Below you'll find the maximum zone-centre phonon frequency without LO shift, mean nearest-neighbour distance and minimum optical phonon frequency of 10 crystals that contain oxygen. Everything was calculated in SevenNet at the SevenNet-l3i5 level. Just to be clear, the mean atomic mass comes from the formula, not from the calculations.

| crystal | structure | mean atomic mass (u) | max. phonon at Γ, no LO shift (cm⁻¹) | mean nearest-neighbour distance (Å) | min. optical phonon at Γ (cm⁻¹) |
|---|---|---|---|---|---|
| TiSiSn2O8 | I-4m2 | 37 | 912.52 | 1.794 | 76 |
| ReW3O12 | Pmm2 | 58 | 943.04 | 1.902 | -66 |
| AlAgSb4O12 | P2/m | 45 | 666.53 | 2.019 | 13 |
| KCaZrNbO6 | F-43m | 36 | 864.55 | 2.199 | -172 |
| Hf2TiTaO8 | Pmm2 | 59 | 681.50 | 2.014 | -138 |
| Al2SnPbO6 | R32 | 48 | 750.39 | 1.996 | -204 |
| RbLaRu2O6 | P4/mmm | 52 | 531.06 | 2.150 | -34 |
| Li6TaNbO16 | C2 | 24 | 945.11 | 1.705 | -57 |
| InAgSnO4 | Pmc2_1 | 58 | 598.78 | 2.121 | -52 |
| Ca2TiMnO6 | Fm-3m | 28 | 801.98 | 2.062 | -202 |

- The range of mean nearest-neighbour distance runs from 1.705 Å for Li6TaNbO16 up to 2.199 Å for KCaZrNbO6.
- Crystals with a higher maximum zone-centre phonon frequency without LO shift mostly have a smaller mean nearest-neighbour distance.
- One exception is KCaZrNbO6 against AlAgSb4O12: KCaZrNbO6 has the higher maximum zone-centre phonon frequency without LO shift (864.55 cm⁻¹ versus 666.53 cm⁻¹), but its mean nearest-neighbour distance is larger, 2.199 Å versus 2.019 Å.

So the negative numbers in the table aren't real negative frequencies. They mark imaginary ones, which means this form of the structure isn't stable.